For 15 crystals of space group R3m that contain sulfur, the minimum direct gaps were calculated with HSE06, using VASP. The results are collected in the table that follows. Before these calculations, the structures were relaxed with a different method, PBE+D3(BJ). The column for mean atomic mass stands apart from the others, since it is obtained from the formula alone.

| crystal | minimum direct gap (eV) | mean atomic mass (u) |
|---|---|---|
| Al2SeS | 3.3 | 41.2 |
| CeZrS2O2 | 2.3 | 54.6 |
| GaInSeS | 1.3 | 73.9 |
| W3MoS8 | 2.2 | 75.3 |
| BiSb3S6 | 0.7 | 76.7 |
| PtSO | 2.5 | 81.0 |
| MoTeS | 1.8 | 85.2 |
| BiSbS3 | 0.8 | 85.4 |
| ScSbTe2S | 1.5 | 90.8 |
| WSeS | 2.3 | 98.3 |
| InSbTe2S | 1.3 | 104.8 |
| Sb2Te2S | 0.7 | 106.2 |
| ScBiTe2S | 0.9 | 108.2 |
| Sb3AsTe5S | 0.5 | 111.0 |
| Bi2Sb2Te3S3 | 0.6 | 114.0 |

The largest minimum direct gap in the table belongs to Al2SeS (3.3 eV), the smallest to Sb3AsTe5S (0.5 eV). As a rule, though not without exceptions, the minimum direct gap falls as the mean atomic mass rises. The trend fails for WSeS against GaInSeS: WSeS leads in mean atomic mass (98.3 u against 73.9 u), but its minimum direct gap is larger (2.3 eV against 1.3 eV). Averaged over the 7 crystals that contain antimony, the minimum direct gap is 0.9 eV. For the remainder, the average is 2.1 eV.